**The formation energy and density of crystals that contain selenium**

We calculated the formation energy and density for 8 crystals that contain selenium with PET-OMAD-S in UPET 0.3.1, and the results are listed below. You do not need a calculation for the mean atomic mass: it comes straight from the formula.

| crystal | formation energy (eV/atom) | mean atomic mass (u) | density (g/cm³) |
|---|---|---|---|
| Ba2Ag2SeC (P-6m2) | -0.06 | 96.90 | 6.627 |
| GeSn2Te2Se (P3m1) | -0.27 | 107.37 | 6.421 |
| Cd2SeS (R-3m) | -0.50 | 83.96 | 6.629 |
| SnPb3Se4 (Pmm2) | -0.51 | 132.02 | 7.833 |
| Zn4Te2SeS (R3m) | -0.53 | 78.47 | 5.361 |
| Cd2SeS (Cm) | -0.59 | 83.96 | 5.282 |
| Zn3Cd2SeS4 (R3m) | -0.70 | 62.82 | 4.746 |
| Mg3CdSe2S2 (P3m1) | -1.14 | 50.92 | 3.410 |

The formation energy runs from -1.14 eV/atom for Mg3CdSe2S2 up to -0.06 eV/atom for Ba2Ag2SeC. There is a tendency here: a higher formation energy usually goes along with a higher density.

Ba2Ag2SeC and SnPb3Se4 go against this. With -0.06 eV/atom, Ba2Ag2SeC has the higher formation energy (for SnPb3Se4 it is -0.51 eV/atom), but the density of Ba2Ag2SeC, 6.627 g/cm³, is lower than that of SnPb3Se4, 7.833 g/cm³. The 5 crystals that contain sulfur have a mean formation energy of -0.69 eV/atom. For the others, the mean is -0.28 eV/atom.